**A table of lattice parameter a and density for crystals of space group P-6m2 that contain selenium**

Calculations with LDA in CP2K yield the lattice parameter a and density of 11 crystals of space group P-6m2 that contain selenium, which the table collects. Unlike the other columns, the mean atomic mass needs no calculation. The formula gives it.

| crystal | a (Å) | density (g/cm³) | mean atomic mass (u) |
|---|---|---|---|
| Mo2Te3Se | 3.45 | 7.7 | 109 |
| Zr4SeC2S | 3.39 | 6.8 | 62 |
| GaTlTeSe | 4.07 | 6.8 | 120 |
| TiMoSe4 | 3.34 | 6.3 | 77 |
| ZrTeSe | 3.72 | 6.3 | 99 |
| VMoSe2S2 | 3.18 | 5.7 | 61 |
| Cu3SeS2 | 3.77 | 5.5 | 56 |
| Y2GaInSe6 | 4.38 | 5.3 | 84 |
| MgPbSe2 | 4.17 | 5.2 | 97 |
| MgCdSe2 | 4.53 | 4.8 | 74 |
| Na6GeSe | 5.08 | 2.4 | 36 |

The lattice parameter a and the density tend to move in opposite directions in this table. A crystal with a larger lattice parameter a will most often have a lower density. A few may break the pattern. Here is a case that breaks the rule. GaTlTeSe has a lattice parameter a of 4.07 Å, VMoSe2S2 one of 3.18 Å. So the lattice parameter a is larger for GaTlTeSe. Its density is 6.8 g/cm³, though, and that is higher than 5.7 g/cm³ for VMoSe2S2. In this table, 3 crystals contain molybdenum. Their mean lattice parameter a is 3.32 Å. The remaining crystals average 4.14 Å. LDA usually gives volumes slightly smaller than measured. Densities therefore come out slightly too high.